For 11 crystals that contain germanium, the Young's modulus, band gap and elastic constant C44 given here were computed with PW91, using VASP.

```
crystal,structure,Young's modulus (GPa),band gap (eV),C44 (GPa)
Ni3Ge,Cu3Au type,216.3,0.00,101
GeSn,zinc blende,71.6,0.00,36
GeSe,rock salt,106.6,0.00,31
SiGe5,P-3m1,109.4,0.00,41
Si7Ge8Sn,P-4m2,123.0,0.34,61
GeSe,R3m,61.1,0.49,28
GeTe,R3m,57.6,0.58,25
TiNiGe,half-Heusler,205.6,0.62,91
SiGe,zinc blende,131.9,0.62,66
HfPtGe,half-Heusler,158.5,1.06,76
ZrPtGe,half-Heusler,154.8,1.19,72
```

The Young's modulus ranges from 57.6 GPa for GeTe to 216.3 GPa for Ni3Ge. There is a broad tendency for the Young's modulus to follow the elastic constant C44, so that a higher elastic constant C44 mostly comes with a higher Young's modulus. Not every pair follows it, however. For GeSn the elastic constant C44 is 36 GPa and for GeSe (rock salt) it is 31 GPa, so GeSn has the higher elastic constant C44, but its Young's modulus of 71.6 GPa is lower than the 106.6 GPa found for GeSe (rock salt).

With PW91, calculated band gaps tend to fall below the measured values.